**Calculated change in volume per atom, density of states near the Fermi level and distance to the site's neighbours of point defects in crystals that contain hafnium**

Using PBEsol in Quantum ESPRESSO, we obtained the change in volume per atom, density of states near the Fermi level and distance to the site's neighbours of 11 point defects in crystals that contain hafnium. The table shows them.

```
crystal     crystal structure                      defect  change in volume (%)  DOS within 0.4 eV of the Fermi level (states/eV per atom)  mean distance to neighbours (Å)
HfTiSiGe                 Pmmm                    12.5% Ga                −0.115                                                        0.6                            2.817
Hf4CN2                  I-4m2  As-doped, cell of 35 atoms                 3.906                                                        0.5                            2.482
HfTiN2                 P4/mmm   C-doped, cell of 32 atoms                 0.423                                                        0.4                            2.160
HfNb2CN2                P-3m1  Ta-doped, cell of 24 atoms                −0.635                                                        0.4                            2.210
ZrHf3Al2N2               P3m1                      25% Ga                −0.432                                                        0.3                            3.026
HfMoN2                  P-6m2  Nb-doped, cell of 36 atoms                −0.539                                                        0.3                            2.276
HfTa2C3                  Immm                     16.7% B                 1.480                                                        0.3                            2.279
Hf2TaNbC4                P2/m                       25% B                 2.321                                                        0.3                            2.294
Hf4NbC5                I4/mmm                       20% O                −0.757                                                        0.2                            2.318
HfSi2                    Cmcm                      25% Zr                 0.618                                                        0.2                            2.776
HfSiO                  P4/nmm  Se-doped, cell of 24 atoms                 9.822                                                        0.2                            2.631
```

Here, knowing the change in volume per atom says little about the distance to the site's neighbours. For change in volume per atom, Se-doped HfSiO stands at the top with 9.822 %. Hf4NbC5 with 20% O stands at the bottom with −0.757 %.